For this table we took 9 crystals of two elements and ran AM05 calculations in SIESTA 5.4.2 to get their formation energy, volume per atom, density and maximum zone-centre phonon frequency without LO shift.

| crystal | formation energy (eV/atom) | volume per atom (Å³) | density (g/cm³) | max. phonon at Γ, no LO shift (cm⁻¹) |
|---|---|---|---|---|
| MgSe (zinc blende) | -1.2110 | 27.013 | 3.2 | 272.25 |
| SiO2 (rutile) | -2.7550 | 7.904 | 4.2 | 927.45 |
| AlGa4 (P4/nbm) | 0.0465 | 18.456 | 5.5 | 284.86 |
| Ga4Pb (P4/nbm) | 0.0709 | 21.795 | 7.4 | 172.93 |
| CaAg5 (P6/mmm) | -0.1458 | 20.499 | 7.8 | 223.60 |
| BaPb3 (Cu3Au type) | -0.4388 | 32.741 | 9.6 | 114.03 |
| InNi3 (I4/mmm) | -0.0162 | 12.432 | 9.7 | 261.12 |
| AgMo (P4/mmm) | 0.4990 | 15.746 | 10.7 | 219.61 |
| WN (WC type) | -0.3912 | 10.098 | 16.3 | 486.07 |

Looking down the volume per atom column, BaPb3 came out on top with 32.741 Å³, while SiO2 was at the other end with 7.904 Å³. There was a rough trend the other way round: a larger volume per atom tended to come with a lower maximum zone-centre phonon frequency without LO shift. Take MgSe and AgMo. MgSe had a larger volume per atom (27.013 Å³ vs. 15.746 Å³) but a higher maximum zone-centre phonon frequency without LO shift (272.25 cm⁻¹ vs. 219.61 cm⁻¹), which went against the trend.